Results for sheets that contain hafnium: electron affinity and mean nearest-neighbour distance

Listed here are electron affinity and mean nearest-neighbour distance for 10 sheets that contain hafnium. The values were obtained from calculations with r2SCAN in VASP 6.6.1.

```
crystal    electron affinity (eV)  mean nearest-neighbour distance (Å)
HfGeO3                       2.86                                2.005
HfS3                         4.73                                2.324
HfPtS4                       5.25                                2.440
ZrHfSe2S2                    5.23                                2.594
HfSnSe2S2                    6.20                                2.606
Hf2TiSe6                     5.33                                2.612
Hf4TiSe10                    5.34                                2.634
HfTeS                        4.81                                2.658
ZrHf4Se10                    4.99                                2.670
HfTeSe                       4.72                                2.743
```

No clear relation between the mean nearest-neighbour distance and the electron affinity is seen in this table. The electron affinity ranges from 2.86 eV for HfGeO3 to 6.20 eV for HfSnSe2S2.